The maximum atomic spin moment and density of states near the Fermi level of the 12 films with (001) faces in the following table are calculated values, obtained with PBEsol as implemented in SIESTA. The calculations start from structures that had already been relaxed with PBE.

| crystal | crystal structure | film | max. spin moment of an atom (μB) | DOS within 0.2 eV of the Fermi level (states/eV per atom) |
|---|---|---|---|---|
| Cr3Se4(001) | C2/m | 17.2 Å | 3.62 | 0.37 |
| MnCu5(001) | P2/m | 19.0 Å | 3.57 | 0.44 |
| FeB(001) | Pnma | 8.0 Å | 2.13 | 0.64 |
| MnSi(001) | P2_13 | 4.5 Å | 2.89 | 0.65 |
| MnGe(001) | P2_13 | 4.8 Å | 2.89 | 0.70 |
| CrMoSiGe(001) | P2_1 | 4.8 Å | 1.81 | 0.72 |
| ZrTiCu2(001) | – | 12 Å, Zr at the surface | 0.00 | 0.95 |
| Fe(001) | bcc | 7.1 Å | 3.11 | 1.03 |
| Fe2N(001) | Pbcn | 4.7 Å | 2.38 | 1.06 |
| Ni2Cu3(001) | Immm | 12.7 Å | 0.43 | 1.08 |
| Ni(001) | fcc | 8.8 Å | 0.74 | 1.78 |
| Ni3Pd2(001) | Immm | 13.5 Å | 0.81 | 1.79 |

In general, a higher density of states near the Fermi level goes along with a smaller maximum atomic spin moment in this set. This is not without exceptions. Fe(001), whose density of states near the Fermi level of 1.03 states/eV per atom is higher than that of FeB(001) (0.64 states/eV per atom), has a maximum atomic spin moment of 3.11 μB, which is larger than the 2.13 μB of FeB(001). Another case of this kind is found in Ni3Pd2(001) and ZrTiCu2(001). At 1.79 states/eV per atom, the density of states near the Fermi level of Ni3Pd2(001) is higher than the 0.95 states/eV per atom of ZrTiCu2(001), but the maximum atomic spin moment of Ni3Pd2(001), 0.81 μB, is larger than the 0.00 μB of ZrTiCu2(001). Among the entries, Ni3Pd2(001) has the highest density of states near the Fermi level at 1.79 states/eV per atom, while Cr3Se4(001) has the lowest, at 0.37 states/eV per atom. Although the density of states near the Fermi level of Fe2N(001) (1.06 states/eV per atom) is almost equal to that of Ni2Cu3(001) (1.08 states/eV per atom), their maximum atomic spin moments differ markedly, at 2.38 μB and 0.43 μB.